We calculated the Debye temperature and shear modulus of 6 crystals that contain oxygen. The method was PBE, and the runs were done in Quantum ESPRESSO.

```
crystal            elastic Debye temperature (K)  shear modulus (GPa)
SiCO4 (C222_1)                            719.54                64.46
MgSiO3 (C2/m)                             650.88                59.97
Ca6SiCO2 (Fm-3m)                          533.64                50.77
GaInCu2O4 (P-3m1)                         375.72                41.95
Ca2WMoO8 (I-4)                            360.33                33.29
GeSnO4 (F-43m)                            292.78                18.16
```

- SiCO4 has the highest shear modulus here, 64.46 GPa. GeSnO4 has the lowest, 18.16 GPa.
- Sort the crystals by Debye temperature. Then sort them by shear modulus. You get exactly the same order, with no exception.
- Group the crystals. The 3 that contain silicon have a mean shear modulus of 58.40 GPa. The remaining ones have a mean of 31.13 GPa.